Results for the surface energy, electron affinity and band gap of films that contain aluminium

Calculations with PBEsol in the unnamed code gave the surface energy, electron affinity and band gap for 12 films that contain aluminium, which are tabulated below.

| crystal | crystal structure | film | surface energy (J/m²) | electron affinity (eV) | band gap (eV) |
|---|---|---|---|---|---|
| AlAgHg2S4(100) | I-42m | 14.4 Å | 0.4 | 5.21 | 1.06 |
| GaAlAs2(11-20) | R3m | 6.0 Å | 0.8 | 5.01 | 0.19 |
| AlGa4InAs2P4(010) | Cm | 17.8 Å | 0.8 | 4.45 | 0.73 |
| Al2SbP(11-20) | R3m | 18.5 Å | 0.6 | 4.44 | 0.30 |
| AlIn2SbP2(100) | Imm2 | 10.5 Å | 0.6 | 4.29 | 0.64 |
| Al2InAsP2(11-20) | P3m1 | 8.0 Å | 0.8 | 4.23 | 1.27 |
| ZnAlNO(100) | Pca2_1 | 13.7 Å | 1.6 | 3.90 | 1.73 |
| AlGaInSb2P(110) | C222_1 | 17.2 Å | 0.6 | 3.73 | 0.76 |
| AlGaIn3P5(010) | Cm | 4.0 Å | 0.6 | 3.72 | 1.85 |
| GaAlN2(100) | P-4m2 | 14.1 Å | 2.2 | 3.64 | 2.08 |
| AlGa3P2N2(010) | Cm | 3.5 Å | 0.7 | 3.36 | 2.45 |
| ScAl2InN4(11-20) | P3m1 | 6.6 Å | 1.6 | 3.36 | 1.53 |

The band gap of AlGaInSb2P(110) (0.76 eV) and that of AlGaIn3P5(010) (1.85 eV) differed clearly, although their electron affinity was nearly the same, at 3.73 eV and 3.72 eV. A larger electron affinity was, as a rule, accompanied by a smaller band gap. The comparison of AlAgHg2S4(100) with Al2SbP(11-20) ran counter to this: an electron affinity of 5.21 eV against 4.44 eV came with a band gap of 1.06 eV against 0.30 eV, so the band gap of AlAgHg2S4(100) was larger. Al2InAsP2(11-20) and AlGaInSb2P(110) formed a further exception: the electron affinity of Al2InAsP2(11-20) was larger (4.23 eV against 3.73 eV), whereas its band gap was larger (1.27 eV against 0.76 eV). A mean electron affinity of 3.56 eV was found for the 4 crystals that contain nitrogen, and one of 4.38 eV for the rest.